Table of formation energy and density of states near the Fermi level for crystals of space group Pnma

The table lists formation energy and density of states near the Fermi level for 11 crystals of space group Pnma, all calculated with PBEsol in GPAW.

```
crystal  formation energy (eV/atom)  DOS within 0.2 eV of the Fermi level (states/eV per atom)
TiCu                         -0.049                                                      1.224
ZrPb                         -0.180                                                      0.336
CdAu                         -0.201                                                      0.274
MoAs                         -0.293                                                      0.579
WP                           -0.473                                                      0.402
PdGe                         -0.516                                                      0.290
PdSn                         -0.578                                                      0.238
PdSi                         -0.613                                                      0.238
RuP                          -0.636                                                      0.526
PtSi                         -0.714                                                      0.231
ZrGe                         -0.911                                                      0.227
```

At the top of the range sits TiCu, with a density of states near the Fermi level of 1.224 states/eV per atom. ZrGe is at the bottom with 0.227 states/eV per atom. There is a general tendency for a higher formation energy to come with a higher density of states near the Fermi level. An exception is CdAu against RuP. Its formation energy is higher (-0.201 eV/atom against -0.636 eV/atom), yet its density of states near the Fermi level is lower (0.274 states/eV per atom against 0.526 states/eV per atom). A further pair goes against the trend as well. Compared with MoAs, ZrPb has the higher formation energy, -0.180 eV/atom against -0.293 eV/atom, but its density of states near the Fermi level, at 0.336 states/eV per atom, is lower than the 0.579 states/eV per atom of MoAs. As the varied element moves down its group (PdSi 0.238 states/eV per atom, PdGe 0.290 states/eV per atom, PdSn 0.238 states/eV per atom), the density of states near the Fermi level changes direction along the way.